# Single layers: mean nearest-neighbour distance and maximum atomic spin moment

Calculations with PBE in Quantum ESPRESSO provided the mean nearest-neighbour distance and maximum atomic spin moment for the 10 single layers in the following table.

```
crystal     mean nearest-neighbour distance (Å)  max. spin moment of an atom (μB)
CrBr3                                    2.5201                               2.8
TiCrSe3                                  2.5380                               2.9
CdNiO2                                   2.1055                               1.2
HfVTe2Se2                                2.6390                               1.4
CrSiTe3                                  2.5437                               3.1
CrSiS3                                   2.2226                               2.8
NiBi2Te2S2                               2.7708                               1.1
CrCl3                                    2.3589                               2.7
VRhGeSnTe6                               2.6785                               1.9
VCr3Br4O4                                2.1498                               2.5
```

Between maximum atomic spin moment and mean nearest-neighbour distance, the table shows no evident trend.